Using SIESTA with WC, we computed the density of states near the Fermi level and work function of 7 films with (0001) faces. The results are listed in the table. Before these calculations, all structures had been relaxed with PBE.

| crystal | crystal structure | film | DOS within 0.2 eV of the Fermi level (states/eV per atom) | work function (eV) |
|---|---|---|---|---|
| NbInC2(0001) | – | 9 Å, In at the surface | 0.183 | 3.627 |
| NbAlC2(0001) | – | 9 Å, Al at the surface | 0.272 | 4.957 |
| TaNbC2(0001) | – | 9 Å, Ta at the surface | 0.381 | 3.459 |
| Cu3Sn(0001) | P6_3/mmc | 6.5 Å | 0.409 | 4.560 |
| NbC(0001) | – | 9 Å, Nb at the surface | 0.413 | 3.390 |
| V2O3(0001) | R-3c | 9.6 Å | 0.508 | 2.851 |
| Pt2Rh(0001) | CdI2 type | 6.8 Å | 2.213 | 5.647 |

Pt2Rh(0001) had the largest work function of all the crystals, 5.647 eV, whereas the work function of V2O3(0001) was the smallest, 2.851 eV. Across the table, the density of states near the Fermi level did not follow the work function in any clear way.